A comparison of density, volume per atom, formation energy and minimum direct gap across crystals of space group Cm

The table below lists the density, volume per atom, formation energy and minimum direct gap of 11 crystals of space group Cm, all calculated with LDA in CP2K.

| crystal | density (g/cm³) | volume per atom (Å³) | formation energy (eV/atom) | minimum direct gap (eV) |
|---|---|---|---|---|
| In2SiGeO7 | 5.5 | 12.14 | −2.203 | 2.537 |
| Al4Ga4P7N | 3.4 | 18.58 | −0.513 | 0.236 |
| Zn4Se3S | 5.2 | 21.02 | −0.738 | 1.360 |
| Mo2TeSe3 | 7.3 | 21.03 | −0.550 | 1.117 |
| Al3GaSe6 | 4.8 | 21.42 | −0.748 | 1.158 |
| AlGa2InAsP3 | 4.3 | 21.57 | −0.390 | 1.290 |
| Ge3TeSeS | 5.7 | 22.16 | −0.197 | 0.315 |
| Al3Ga5As8 | 4.8 | 22.25 | −0.391 | 0.812 |
| Sn4Se5S3 | 5.7 | 23.53 | −0.380 | 0.555 |
| SiGeSn | 5.0 | 24.31 | 0.071 | 0.515 |
| ZnPbSe2 | 6.8 | 26.23 | −0.371 | 0.882 |

A larger volume per atom generally goes along with a higher formation energy in this set. Not every pair follows this pattern. Although Al3GaSe6 has a larger volume per atom than Al4Ga4P7N, 21.42 Å³ versus 18.58 Å³, its formation energy of −0.748 eV/atom is lower than that of Al4Ga4P7N, which is −0.513 eV/atom. At one end of the range stands SiGeSn, with a formation energy of 0.071 eV/atom, and at the other In2SiGeO7, with −2.203 eV/atom.